# Calculated Poisson's ratio, elastic constant C33 and bulk modulus for crystals of space group P4/mmm

The table below lists the Poisson's ratio, elastic constant C33 and bulk modulus of 12 crystals of space group P4/mmm, calculated with SevenNet-0+D3(BJ) in SevenNet.

```
crystal    Poisson's ratio  C33 (GPa)  bulk modulus (GPa)
ZrAl2PbO6           0.2867      337.6               209.5
YScN2               0.2783      336.6               196.4
LiTi2BiO6           0.3314      300.9               185.0
SrCaHf2O6           0.2771      348.3               169.6
NaHf2BiO6           0.3145      335.5               168.5
NaZr2BiO6           0.3436      320.6               164.4
KLaZr2O6            0.2928      331.6               163.7
LiSn2BiO6           0.2954      317.2               159.0
NaSn2BiO6           0.2894      311.4               156.2
Ba2TaAlO6           0.2319      222.9               155.2
Sr2TaInO6           0.2947      267.0               152.0
Ba2TiPbO6           0.2437      233.5               129.2
```

The Poisson's ratio ranges from 0.2319 for Ba2TaAlO6 up to 0.3436 for NaZr2BiO6. Setting the Poisson's ratio beside the bulk modulus, we see no recognizable trend in the values of this table. Averaging over the 5 crystals that contain bismuth, we obtain a Poisson's ratio of 0.3149, whereas the rest of the table gives 0.2722. The crystals ZrAl2PbO6 and NaSn2BiO6 have nearly the same Poisson's ratio, 0.2867 and 0.2894, yet their bulk modulus differs clearly, at 209.5 GPa for ZrAl2PbO6 and 156.2 GPa for NaSn2BiO6.